**Crystals that contain copper: Fermi velocity, density and mean nearest-neighbour distance**

I ran PBE calculations in SIESTA for 15 crystals that contain copper. The table gives their Fermi velocity, density and mean nearest-neighbour distance.

```
crystal   structure  mean Fermi velocity (×10⁵ m/s)  density (g/cm³)  mean nearest-neighbour distance (Å)
AlCuSn         I4mm                            11.6             6.25                                 2.73
CuAu3    Cu3Au type                             9.4            16.29                                 2.87
Al2CuAg      P4/mmm                             9.3             6.10                                 2.76
NiCu2Sn       F-43m                             8.2             8.97                                 2.64
Zn2NiCu      P4/mmm                             6.8             8.45                                 2.53
ZrCu         P4/nmm                             4.9             7.34                                 2.73
CuS        wurtzite                             4.1             4.44                                 2.26
CuAgPd2     Heusler                             3.4            10.42                                 2.71
Hf2AlCu        P3m1                             3.3             9.94                                 2.76
TiCu           R-3m                             3.2             6.38                                 2.71
Ni2CuRu       P-6m2                             3.1             9.74                                 2.54
NiCu2Ir        P4mm                             2.7            12.63                                 2.54
Co2Cu        P4/mmm                             2.3             7.36                                 2.38
InCuSO         Pmm2                             2.1             5.23                                 2.19
CoCu3         Fm-3m                             1.7             8.79                                 2.48
```

The Fermi velocity of AlCuSn is the highest here, 11.6 ×10⁵ m/s. The Fermi velocity of CoCu3 is the lowest, 1.7 ×10⁵ m/s. Crystals with a higher Fermi velocity mostly have a larger mean nearest-neighbour distance as well. It is a tendency, not a strict rule.

NiCu2Sn and Hf2AlCu go against this. NiCu2Sn has the higher Fermi velocity, 8.2 ×10⁵ m/s against 3.3 ×10⁵ m/s. Yet its mean nearest-neighbour distance is smaller, 2.64 Å against 2.76 Å. Likewise, Zn2NiCu and TiCu do not follow it. For Fermi velocity, Zn2NiCu comes out at 6.8 ×10⁵ m/s and TiCu at 3.2 ×10⁵ m/s, so Zn2NiCu has the higher Fermi velocity. For mean nearest-neighbour distance, Zn2NiCu gives 2.53 Å and TiCu gives 2.71 Å, so the mean nearest-neighbour distance of Zn2NiCu is smaller. For the 3 crystals that contain aluminium, I get a mean Fermi velocity of 8.1 ×10⁵ m/s. The remaining ones give 4.3 ×10⁵ m/s.